# Table of elastic constant C13, Young's modulus, formation energy and elastic constant C33 for crystals that contain fluorine

The unnamed code was used to calculate elastic constant C13, Young's modulus, formation energy and elastic constant C33 at the PBEsol level for 7 crystals that contain fluorine, and the table reports the values obtained.

```
crystal     structure  C13 (GPa)  Young's modulus (GPa)  formation energy (eV/atom)  C33 (GPa)
LiTaF3       P6_3/mmc         25                  27.86                      -1.876     226.95
MnFeF6            R-3          7                  45.89                      -2.235      75.82
Li4CuF5        I4/mmm         46                  55.63                      -2.463      59.68
LaTeF          P6_3mc         29                  30.23                      -2.544     117.89
Ba3In2O5F2     I4/mmm         65                  98.36                      -2.563     129.77
BaSrMn2F12       R-3m         35                  63.60                      -3.025     131.97
Ca2PbF6         P-3m1         64                  83.46                      -3.398     123.63
```

The largest value of formation energy is found for LiTaF3, the smallest for Ca2PbF6. The two values are -1.876 eV/atom and -3.398 eV/atom. Crystals with a higher Young's modulus mostly have a lower formation energy. The tendency does not hold for MnFeF6 compared with LaTeF. Although the Young's modulus of MnFeF6 is higher (45.89 GPa against 30.23 GPa), its formation energy, -2.235 eV/atom, is higher than the -2.544 eV/atom of LaTeF.